Lattice parameter a and density in a set of crystals of space group P-62m

Listed below are 9 crystals of space group P-62m together with their lattice parameter a and density, each obtained from an OFR2 calculation in VASP.

```
crystal       a (Å)  density (g/cm³)
Pt5Mo        4.7922            19.65
ScTa5        5.1466            13.96
ScHf5        5.5158            11.81
Zr3Al3Ag2Pd  6.7338             6.94
Ti2Si        6.8345             4.43
Mo2Si        6.8837             8.45
Zr3Al3PdRh2  7.1795             7.21
Sc2Si        7.3082             3.28
Zr2Si        7.3401             5.97
```

The density and the lattice parameter a broadly move in opposite directions: entries whose density is higher mostly have a lattice parameter a that is smaller. Mo2Si and Zr3Al3Ag2Pd illustrate an exception: the density of Mo2Si (8.45 g/cm³) is higher than that of Zr3Al3Ag2Pd (6.94 g/cm³), but the lattice parameter a of Mo2Si (6.8837 Å) is larger than that of Zr3Al3Ag2Pd (6.7338 Å). At 7.3401 Å, the lattice parameter a of Zr2Si exceeds that of every other entry, and at 4.7922 Å, the lattice parameter a of Pt5Mo is below all the rest.